Minimum optical phonon frequency, elastic constant C33 and shear modulus for a set of crystals that contain germanium

I calculated minimum optical phonon frequency, elastic constant C33 and shear modulus for 13 crystals that contain germanium with MACE-MPA-0+D3(BJ), using MACE 0.3.16. The results are collected in the table below.

```
crystal                min. optical phonon at Γ (cm⁻¹)  C33 (GPa)  shear modulus (GPa)
La2GeCl2 (R-3m)                                  67.20       34.2                 13.6
LaYGeI2 (R3m)                                    52.96       65.3                 15.3
Ga2GeS (I-42d)                                   45.44       74.5                 23.6
PbGeO3 (R32)                                    -31.65      202.8                 40.5
ZrGeO4 (I-4m2)                                  136.91      238.8                 53.6
Ge2CO2 (I-4m2)                                  166.37      101.3                 58.4
MgGeN2 (R3m)                                    142.74      299.2                 65.1
Hf4Ti2SiGeO16 (P-4m2)                            65.93      423.2                 67.1
ZrGeO4 (P-42_1m)                                 94.29      382.3                 92.1
Mg2GeSnO6 (R3)                                  199.40      293.6                100.3
Hf2SiGeO8 (I-4)                                 134.66      340.5                101.8
Mg2SiGeO6 (R3)                                  236.68      332.9                112.8
GeO2 (rutile)                                   155.42      478.6                134.2
```

In most cases I see a higher shear modulus go along with a higher minimum optical phonon frequency. An exception is Ge2CO2: its minimum optical phonon frequency (166.37 cm⁻¹) is higher than that of Hf2SiGeO8 (134.66 cm⁻¹), yet its shear modulus (58.4 GPa) is lower than that of Hf2SiGeO8 (101.8 GPa). A negative entry in the table of phonon frequencies marks an imaginary frequency. I take it as a sign that the structure is unstable in the form I computed.